## Computed minimum direct gap, volume per atom and density for crystals of space group P-6m2 that contain oxygen

We report the calculated minimum direct gap, volume per atom and density of 15 crystals of space group P-6m2 that contain oxygen. All values come from PBE runs in VASP 6.6.1.

```
crystal    minimum direct gap (eV)  volume per atom (Å³)  density (g/cm³)
MgHfIn2O6                     0.36                 13.12             6.69
MgGa2SiO6                     0.61                 10.45             4.58
Li2TiZnO4                     0.80                 10.80             3.67
Y2Te2O                        0.89                 27.92             5.34
MgSc2PbO6                     0.94                 12.90             5.37
GaInAg2O4                     0.99                 13.92             6.92
MgAl2SiO6                     1.41                  9.85             3.41
RbCa4AsO3                     1.74                 25.05             2.72
AlGaAg2O4                     1.90                 11.93             6.55
Mg3ZnO4                       2.66                 11.46             3.66
KMgCO3F                       3.56                 12.94             2.61
KSrCO3F                       4.09                 16.73             2.92
KCaCO3F                       4.35                 14.88             2.52
ZrSiO4                        4.85                 23.73             2.14
SiCO4                         5.63                 13.58             2.12
```

SiCO4 has the largest minimum direct gap in the table at 5.63 eV, while MgHfIn2O6 has the smallest at 0.36 eV. A larger minimum direct gap mostly goes with a lower density. GaInAg2O4 departs from this trend: its minimum direct gap of 0.99 eV exceeds the 0.61 eV of MgGa2SiO6, yet its density of 6.92 g/cm³ is higher than the 4.58 g/cm³ of MgGa2SiO6. For the 4 crystals that contain carbon, the minimum direct gap averages 4.41 eV, compared with 1.56 eV for the rest. Going down the group for the varied element, the minimum direct gap changes direction along the way (KMgCO3F 3.56 eV, KCaCO3F 4.35 eV, KSrCO3F 4.09 eV).